### How crystals that contain aluminium compare: transverse speed of sound, longitudinal speed of sound, bulk modulus and Poisson's ratio

Below are calculated transverse speed of sound, longitudinal speed of sound, bulk modulus and Poisson's ratio for 9 crystals that contain aluminium. The calculations used PET-MAD-S 1.6+D3(BJ) and ran in UPET 0.3.1.

```
crystal	structure	transverse speed of sound (km/s)	longitudinal speed of sound (km/s)	bulk modulus (GPa)	Poisson's ratio
Al6As5P	P3m1	3.42	6.0	73	0.262
AlAgHg2Te4	I-42m	1.38	3.0	45	0.370
Al2In2SbAsP2	Pmm2	2.66	4.9	64	0.289
AlGaAg2S4	I-4	2.11	4.6	65	0.365
AlN	wurtzite	6.21	10.6	199	0.236
LiTiAlPd	F-43m	3.44	6.1	119	0.268
AlCdAgHgTe4	I-4	1.48	3.2	45	0.363
Al4GaN5	R3m	5.73	9.7	197	0.233
AlGa4Sb5	R3m	2.30	4.1	52	0.269
```

Group the crystals by whether they contain silver. The 3 that do have a mean bulk modulus of 52 GPa. The others have 117 GPa. The bulk modulus and the longitudinal speed of sound tend to rise together. Where the bulk modulus is higher, the longitudinal speed of sound is usually higher too. The tendency does not hold for AlGaAg2S4 and Al2In2SbAsP2. With 65 GPa against 64 GPa, AlGaAg2S4 has the higher bulk modulus, but with 4.6 km/s against 4.9 km/s, its longitudinal speed of sound is lower.

Calculations like these cannot tell whether every one of these crystals can actually be made. Some exist only on paper.